Consider the following 15 crystals of space group P2_1/c. Their minimum optical phonon frequency and mean nearest-neighbour distance were calculated using SevenNet at the SevenNet-0 level, and the results are given in the table.

| crystal | min. optical phonon at Γ (cm⁻¹) | mean nearest-neighbour distance (Å) |
|---|---|---|
| Mg3N2O8 | 103 | 1.53 |
| TiSe2O6 | 34 | 1.75 |
| TiO2 | 126 | 1.92 |
| MgGeN2 | 117 | 1.92 |
| GeSnN2 | 66 | 1.93 |
| LuTaO4 | 46 | 1.99 |
| YTaO4 | 51 | 2.01 |
| TaNO | 88 | 2.03 |
| HfNbO4 | 34 | 2.08 |
| ZrO2 | 106 | 2.11 |
| AgP2 | 46 | 2.30 |
| LuScAl2S6 | 27 | 2.39 |
| NiPdGe2 | 31 | 2.43 |
| LuScAl2Se6 | 11 | 2.54 |
| Rb2BaSrBr6 | 16 | 3.19 |

Crystals with a higher minimum optical phonon frequency tend, on the whole, to have a smaller mean nearest-neighbour distance. Compare ZrO2 with TiSe2O6: ZrO2 has the higher minimum optical phonon frequency, 106 cm⁻¹ as against 34 cm⁻¹, and yet its mean nearest-neighbour distance (2.11 Å) is larger than that of TiSe2O6 (1.75 Å).